Calculated Poisson's ratio and maximum zone-centre phonon frequency without LO shift of crystals of space group Pm-3n

For 14 crystals of space group Pm-3n, the Poisson's ratio and maximum zone-centre phonon frequency without LO shift given below were calculated at the PBEsol level using Quantum ESPRESSO.

```
crystal  Poisson's ratio  max. phonon at Γ, no LO shift (cm⁻¹)
Ti3Hg             0.2559                                   326
V3Ir              0.2840                                   334
V3Rh              0.2925                                   325
Nb3Sb             0.2949                                   247
Zr3Au             0.3002                                   240
V3Sb              0.3006                                   280
V3Pt              0.3075                                   296
Hf3Ge             0.3232                                   219
Nb3Os             0.3255                                   305
Ti3Pt             0.3375                                   313
Al3Pt             0.3433                                   531
TiMo3             0.3621                                   290
V3Si              0.4206                                   353
V3Sn              0.4735                                   264
```

The Poisson's ratio and the maximum zone-centre phonon frequency without LO shift of these crystals do not appear to be related in any systematic way. Ti3Pt and Al3Pt have nearly the same Poisson's ratio (0.3375 and 0.3433) but clearly different values of maximum zone-centre phonon frequency without LO shift (313 cm⁻¹ and 531 cm⁻¹).